Crystals of space group Cm that contain antimony: mean nearest-neighbour distance and Debye temperature

We calculate the mean nearest-neighbour distance and Debye temperature of 7 crystals of space group Cm that contain antimony with PET-OMat-S in UPET 0.3.1, and the following table reports the results. We derive the mean atomic mass from the formula alone, not from the calculations.

```
crystal	mean nearest-neighbour distance (Å)	mean atomic mass (u)	elastic Debye temperature (K)
In6Sb5As	2.8095	114.39	186.77
Pd3Sn2Sb2	2.7378	114.31	200.40
Al2Ga2InSb5	2.7098	91.70	237.79
Al3Ga2Sb2As3	2.5242	68.87	312.89
Al6SbAs5	2.4957	54.86	362.46
Al4SbAsP2	2.4326	45.82	400.65
Al6SbN5	1.9579	29.47	583.04
```

For the Debye temperature, Al6SbN5 marks the upper end of the table at 583.04 K, and In6Sb5As marks the lower end at 186.77 K. Ordering the crystals by Debye temperature reproduces their order by mean nearest-neighbour distance exactly, read backwards.